In this section we compare 10 films that contain yttrium. With PBEsol in CP2K, we calculate their surface energy and work function, which the table lists.

| crystal | crystal structure | film | surface energy (J/m²) | work function (eV) |
|---|---|---|---|---|
| YGe(010) | Cmcm | 10.8 Å | 1.1 | 2.55 |
| YAl2N3(10-10) | P-3m1 | 8.1 Å | 2.9 | 4.13 |
| YScInN3(100) | C2/m | 4.9 Å | 2.7 | 3.14 |
| Y2TeO2(100) | I4/mmm | 9.7 Å | 1.3 | 3.26 |
| YSc2(11-20) | R-3m | 5.0 Å | 1.2 | 2.98 |
| Y2Pd2Pb(100) | P4/mbm | 3.9 Å | 1.4 | 3.45 |
| LuYAgOs(110) | F-43m | 9.7 Å | 1.4 | 3.62 |
| YNi(001) | Pnma | 8.2 Å | 1.5 | 3.15 |
| YCo2Ge2(100) | I4/mmm | 3.9 Å | 1.8 | 4.11 |
| YScAs2(110) | P4/mmm | 5.6 Å | 0.8 | 4.22 |

Of all the crystals here, YScAs2(110) shows the largest work function, at 4.22 eV, while YGe(010) shows the smallest work function, at 2.55 eV. For this set of crystals, knowing the surface energy tells us little about the work function.